### Calculated surface energy and mean nearest-neighbour distance for films that contain chlorine

This table holds calculated surface energy and mean nearest-neighbour distance for 8 films that contain chlorine. The method is PET-OMAD-S, and the program is UPET.

| crystal | crystal structure | film | surface energy (J/m²) | mean nearest-neighbour distance (Å) |
|---|---|---|---|---|
| Ca2SbCl(11-20) | P3m1 | 9.2 Å | 0.5 | 2.80 |
| NaAgCl2(110) | P4/mmm | 11.0 Å | 0.2 | 2.70 |
| LiAgCl2(110) | P4/mmm | 8.0 Å | 0.2 | 2.58 |
| KTlCl2(10-10) | P-3m1 | 15.0 Å | 0.1 | 3.03 |
| Na2BrCl(110) | P4/mmm | 14.4 Å | 0.1 | 2.84 |
| KCl(001) | rock salt | 6.2 Å | 0.1 | 3.07 |
| K4NaCl5(010) | Immm | 6.2 Å | 0.1 | 2.98 |
| CsCl(001) | rock salt | 13.8 Å | 0.1 | 3.41 |

Crystals with a higher surface energy mostly have a smaller mean nearest-neighbour distance. Ca2SbCl(11-20) and LiAgCl2(110) go against this. Ca2SbCl(11-20) has the higher surface energy, 0.5 J/m² to 0.2 J/m², while its mean nearest-neighbour distance of 2.80 Å is larger than the 2.58 Å of LiAgCl2(110). The mean nearest-neighbour distance ranges from 2.58 Å for LiAgCl2(110) up to 3.41 Å for CsCl(001).